For this table we calculated the band gaps of 15 crystals that contain germanium, using LDA as implemented in ABINIT. The geometries going into these calculations come from a prior relaxation with r2SCAN. The mean atomic mass is not a calculated result. It follows directly from the formula.

```
crystal             mean atomic mass (u)  band gap (eV)
Si2GeC5 (Cm)                        23.6            1.2
Si3GeO8 (P3)                        23.7            4.7
Si7Ge (P3m1)                        33.7            0.4
GeO2 (P6_222)                       34.9            3.2
Si2GeC (I-42d)                      35.2            0.5
SiGeSn2O8 (R3m)                     38.8            2.4
Si3Ge (P-4m2)                       39.2            0.3
Ge2SnO6 (C2/c)                      40.0            2.2
Mg2Ge (P-62m)                       40.4            0.0
GeC (P6_3mc)                        42.3            2.1
Ti6Nb2Si7Ge (Pmmm)                  46.4            0.0
Si7Ge2Sn7 (P3m1)                    73.3            0.0
TaGe2B (P3m1)                       84.3            0.0
Si2GeSn5 (Cm)                       90.3            0.0
GeTe (rock salt)                   100.1            0.4
```

Crystals with a larger band gap tend to have a lower mean atomic mass, though not in every case. An example that goes the other way: the band gap of Ge2SnO6 (2.2 eV) is larger than that of Si7Ge (0.4 eV), and still Ge2SnO6 has a higher mean atomic mass, 40.0 u compared with 33.7 u.